Band gaps across crystals of space group P-43m that contain oxygen

This table gives band gaps for 6 crystals of space group P-43m that contain oxygen. Calculations done in VASP at the PBE0 level. Structures were relaxed beforehand with a different method, PBE. Not computed: mean atomic mass. It is fixed by the formula.

```
crystal	mean atomic mass (u)	band gap (eV)
Hf3SnO8	65.2	6.21
ZrHf3O8	62.9	6.69
Hf3GeO8	61.3	6.75
Hf3TiO8	59.3	5.79
ZnCd3O4	58.3	1.88
Zn3CdO4	46.6	2.54
```

Most crystals here follow one pattern. The higher the mean atomic mass, the larger the band gap. A few break it. One case that does not fit: Hf3SnO8 against Hf3GeO8. The mean atomic mass of Hf3SnO8 is higher (65.2 u against 61.3 u). Its band gap is smaller (6.21 eV against 6.75 eV). Band gap runs from 1.88 eV for ZnCd3O4 up to 6.75 eV for Hf3GeO8.